The table lists the density and Fermi velocity of 9 crystals of two elements, as calculated with PBEsol in VASP 6.6.1.

| crystal | density (g/cm³) | mean Fermi velocity (×10⁵ m/s) |
|---|---|---|
| ZrPd2 (I4/mmm) | 10.1 | 4.072 |
| CuS (wurtzite) | 4.7 | 4.522 |
| SrMg (CsCl type) | 2.6 | 4.682 |
| InC (wurtzite) | 6.3 | 4.987 |
| Rh2Sb (antifluorite) | 10.3 | 7.146 |
| AlCu3 (I4/mmm) | 7.5 | 9.617 |
| NaPb (P4/mmm) | 7.0 | 10.656 |
| MgHg (R-3m) | 8.7 | 11.318 |
| AsTe (rock salt) | 6.7 | 15.173 |

No clear relation between Fermi velocity and density is seen in this table. For AsTe, a Fermi velocity of 15.173 ×10⁵ m/s is calculated, which is the highest in the table. The lowest Fermi velocity is that of ZrPd2, 4.072 ×10⁵ m/s.